### Poisson's ratio and shear modulus across crystals that contain tungsten

We calculated Poisson's ratio and shear modulus for 12 crystals that contain tungsten with PBEsol, using the unnamed plane-wave code. The table gives the results.

```
crystal   structure  Poisson's ratio  shear modulus (GPa)
ZrTiWSi6         P2            0.192               133.70
Ta2WMoC4       Pmm2            0.260               197.60
VW3CN3         P3m1            0.263               216.55
W2P3N            Cm            0.295                93.25
TiWC2          Pmm2            0.296               138.24
TaWMo2         P2/m            0.305               123.00
TiWN         P4/nmm            0.318               106.48
Ni4W           I4/m            0.319               109.33
NiPt3W           Cm            0.323               118.61
TaIrWMo       F-43m            0.361                90.13
AgRu2W      Heusler            0.392                64.42
Ti3W5           R32            0.403                48.03
```

Crystals with a higher shear modulus mostly have a lower Poisson's ratio. Against this tendency, NiPt3W has a higher shear modulus than W2P3N (118.61 GPa against 93.25 GPa) and still a higher Poisson's ratio (0.323 against 0.295). Of the crystals listed, Ti3W5 has the highest Poisson's ratio (0.403) and ZrTiWSi6 the lowest Poisson's ratio (0.192).

Some of these crystals exist only on paper, and calculations of this kind cannot show which of them can be made.